Work function and density of states near the Fermi level for a set of films that contain platinum

This table holds 6 films that contain platinum. Each row gives the work function and density of states near the Fermi level, calculated with RPBE in Quantum ESPRESSO. We take the structures as relaxed with PBEsol.

| crystal | crystal structure | film | work function (eV) | DOS within 0.2 eV of the Fermi level (states/eV per atom) |
|---|---|---|---|---|
| PtRuRe2Si2(100) | Pmn2_1 | 7.9 Å | 4.831 | 0.70 |
| PtSi(001) | Pnma | 5.9 Å | 4.641 | 0.51 |
| Ga2Pt2Ge(0001) | – | 10 Å, Ge at the surface | 4.326 | 0.48 |
| Ga3Pt2(0001) | – | 10 Å, Ga at the surface | 4.052 | 0.19 |
| AlGa2Pt2(0001) | – | 10 Å, Al at the surface | 4.029 | 0.19 |
| Ga2InPt2(0001) | – | 10 Å, In at the surface | 3.488 | 0.34 |

The table shows a trend. The work function is usually larger in crystals whose density of states near the Fermi level is higher. An exception is Ga2InPt2(0001) against Ga3Pt2(0001). Its density of states near the Fermi level is higher (0.34 states/eV per atom against 0.19 states/eV per atom), yet its work function is smaller (3.488 eV against 4.052 eV).